**Point defects in crystals that contain iron, with maximum atomic spin moment and density of states near the Fermi level**

This table holds calculated maximum atomic spin moment and density of states near the Fermi level for 11 point defects in crystals that contain iron. The method is LDA, and the program is FLEUR MaX-R8.1. Structure relaxation was done separately, with PBE.

```
crystal   crystal structure                                           defect  max. spin moment of an atom (μB)  DOS within 0.4 eV of the Fermi level (states/eV per atom)
V2MnFe               P4/mmm                                           25% Cr                             0.000                                                       0.81
TiFe6Ge6             P6/mmm                                         16.7% Si                             1.331                                                       1.03
HfFe2           cubic Laves                     Hf vacancy, cell of 23 atoms                             1.722                                                       1.09
FeSe              NiAs type                                           25% As                             2.060                                                       1.20
Fe7Co                 Im-3m              Fe-on-Co antisite, cell of 32 atoms                             2.349                                                       0.98
Fe                   I4/mmm  12.5% Ni, +3% biaxial strain in the (001) plane                             2.466                                                       1.11
Fe3Ni2               P4/mmm                                           25% Co                             2.542                                                       1.16
Fe2CoNi              P4/mmm                                           25% Cu                             2.643                                                       1.21
Fe3Co2Pt               P2/m                                           25% Ni                             2.714                                                       1.03
FeNiPt2              P4/mmm                                           25% Al                             2.853                                                       1.09
FePd3            Cu3Au type                                           25% Mn                             3.836                                                       0.98
```

The density of states near the Fermi level ranges from 0.81 states/eV per atom for V2MnFe with 25% Cr up to 1.21 states/eV per atom for Fe2CoNi with 25% Cu. Between the maximum atomic spin moment and the density of states near the Fermi level there is no clear pattern here. If we group by whether the crystals contain nickel, the 3 that do average 1.15 states/eV per atom in density of states near the Fermi level, and the others 1.03 states/eV per atom.